VASP was used with HSEsol to calculate the band gaps of the 12 crystals that contain yttrium tabulated below. The calculations use structures previously relaxed with a different method, r2SCAN. Mean atomic masses are included for reference and are derived from the formulae, not from the calculations.

```json
[
  {"crystal": "LaYSc2O6 (P4/mmm)", "band gap (eV)": 3.894, "mean atomic mass (u)": 41.4},
  {"crystal": "Y2O3 (P-3m1)", "band gap (eV)": 5.667, "mean atomic mass (u)": 45.2},
  {"crystal": "KYSn2O6 (Amm2)", "band gap (eV)": 3.062, "mean atomic mass (u)": 46.1},
  {"crystal": "YSc2In2N5 (R3m)", "band gap (eV)": 2.197, "mean atomic mass (u)": 47.8},
  {"crystal": "Y3AlP4 (Pm-3m)", "band gap (eV)": 0.000, "mean atomic mass (u)": 52.2},
  {"crystal": "YScIn2N4 (P4mm)", "band gap (eV)": 1.575, "mean atomic mass (u)": 52.4},
  {"crystal": "LuYTaNbO8 (P2)", "band gap (eV)": 5.050, "mean atomic mass (u)": 55.5},
  {"crystal": "Y3InPN3 (P4/mmm)", "band gap (eV)": 0.000, "mean atomic mass (u)": 56.8},
  {"crystal": "Y3GaP4 (Pm-3m)", "band gap (eV)": 0.000, "mean atomic mass (u)": 57.5},
  {"crystal": "Y3InP2N2 (P4/mmm)", "band gap (eV)": 0.000, "mean atomic mass (u)": 58.9},
  {"crystal": "LaYTe2O2 (Aea2)", "band gap (eV)": 0.000, "mean atomic mass (u)": 85.8},
  {"crystal": "YAgTe2 (P-42_1m)", "band gap (eV)": 1.462, "mean atomic mass (u)": 113.0}
]
```

As a rule, though not without exception, a higher mean atomic mass is accompanied by a smaller band gap in this set. LuYTaNbO8 and YSc2In2N5 go against this tendency. The mean atomic mass of LuYTaNbO8 is higher (55.5 u compared with 47.8 u), but its band gap, at 5.050 eV, is larger than the 2.197 eV of YSc2In2N5. A further case is YAgTe2, whose mean atomic mass (113.0 u) is higher than that of Y3AlP4 (52.2 u) but whose band gap (1.462 eV) is larger than that of Y3AlP4 (0.000 eV). Y2O3 and KYSn2O6 have nearly the same mean atomic mass (45.2 u and 46.1 u) but clearly different values of band gap (5.667 eV and 3.062 eV). Of the crystals in the table, 4 contain phosphorus. Their mean band gap is 0.000 eV, whereas the others average 2.863 eV.